**Calculated lattice parameter c, lattice parameter b and mean nearest-neighbour distance of crystals of space group Cmm2 that contain silicon**

Below are SevenNet-0 values of lattice parameter c, lattice parameter b and mean nearest-neighbour distance for 7 crystals of space group Cmm2 that contain silicon, all calculated with SevenNet.

```json
[
  {"crystal": "SiGeSn2O8", "c (Å)": 6.09, "b (Å)": 6.50, "mean nearest-neighbour distance (Å)": 1.8905},
  {"crystal": "TiSiSn2O8", "c (Å)": 6.11, "b (Å)": 6.56, "mean nearest-neighbour distance (Å)": 1.9021},
  {"crystal": "Hf2TiSiO8", "c (Å)": 6.10, "b (Å)": 6.61, "mean nearest-neighbour distance (Å)": 1.9072},
  {"crystal": "HfSiSn2O8", "c (Å)": 6.24, "b (Å)": 6.61, "mean nearest-neighbour distance (Å)": 1.9262},
  {"crystal": "Si5Sn2C", "c (Å)": 5.63, "b (Å)": 7.86, "mean nearest-neighbour distance (Å)": 2.1855},
  {"crystal": "Si5GeSn2", "c (Å)": 5.90, "b (Å)": 8.11, "mean nearest-neighbour distance (Å)": 2.4438},
  {"crystal": "ZrFe3Mo3Si6", "c (Å)": 7.85, "b (Å)": 9.13, "mean nearest-neighbour distance (Å)": 2.4765}
]
```

Crystals with a larger lattice parameter b tend to have a larger mean nearest-neighbour distance as well. The lattice parameter b is largest for ZrFe3Mo3Si6, at 9.13 Å, and smallest for SiGeSn2O8, at 6.50 Å. The mean lattice parameter b is 6.57 Å among the 4 crystals that contain oxygen and 8.37 Å among the rest.